We ran PET-OMat-S calculations in UPET for 19 crystals of space group C2, and the table gives their Young's modulus, volume per atom and bulk modulus.

| crystal | Young's modulus (GPa) | volume per atom (Å³) | bulk modulus (GPa) |
|---|---|---|---|
| Cd4Sb6ICl | 28.8 | 34.602 | 20.8 |
| GaIn3Hg2Se8 | 35.9 | 29.908 | 25.5 |
| Mg2Hg2GePb3As8 | 47.5 | 29.606 | 43.5 |
| Sn9Pb | 34.8 | 28.991 | 42.3 |
| Ga2In4SbAs5 | 67.8 | 28.713 | 48.8 |
| MgHg3Ge2Se8 | 38.4 | 27.951 | 27.0 |
| AlGa2In3P6 | 95.0 | 23.510 | 68.3 |
| Zn2Ge2SbP3 | 99.8 | 22.507 | 62.8 |
| Zn2Ge2AsP3 | 113.4 | 21.188 | 69.2 |
| Ga2Cu2SeS3 | 86.7 | 19.920 | 70.8 |
| SiO2 | 58.6 | 17.505 | 53.7 |
| ZrTi2TaSi6Ge2 | 235.1 | 15.425 | 134.8 |
| Ti3TaSi4Ge4 | 231.0 | 15.257 | 134.7 |
| Ti4Al3Si4Ge | 162.7 | 15.233 | 117.5 |
| Cu2NCl | 26.9 | 14.838 | 80.9 |
| Ti2TaVSi6Ge2 | 263.5 | 14.426 | 151.0 |
| NiPd5C2 | 128.7 | 12.854 | 152.8 |
| Mg3Zn3Ga4N8 | 110.3 | 12.222 | 91.5 |
| Fe5NiC2 | 198.1 | 9.976 | 200.8 |

The volume per atom and the bulk modulus tend to move in opposite directions: a larger volume per atom usually comes with a lower bulk modulus. ZrTi2TaSi6Ge2 and Cu2NCl go against this. The volume per atom is 15.425 Å³ for ZrTi2TaSi6Ge2 and 14.838 Å³ for Cu2NCl, while the bulk modulus is 134.8 GPa for ZrTi2TaSi6Ge2 and 80.9 GPa for Cu2NCl, so ZrTi2TaSi6Ge2 has the higher bulk modulus despite its larger volume per atom. The largest volume per atom in the table belongs to Cd4Sb6ICl, at 34.602 Å³. At the other end is Fe5NiC2, with 9.976 Å³.